# Computed values for crystals of space group Immm: band gap and mean nearest-neighbour distance

This table gives 6 crystals of space group Immm and their band gap and mean nearest-neighbour distance. All values come from r2SCAN+D3(BJ) calculations run in VASP 6.6.1.

| crystal | band gap (eV) | mean nearest-neighbour distance (Å) |
|---|---|---|
| Br | 0.00 | 2.598 |
| BiSbS3 | 0.00 | 2.644 |
| Sb2Te3 | 0.00 | 3.079 |
| NbI2Cl2 | 1.19 | 2.527 |
| TaI2Cl2 | 1.36 | 2.522 |
| LiC | 3.70 | 1.717 |

Crystals with a larger mean nearest-neighbour distance mostly have a smaller band gap.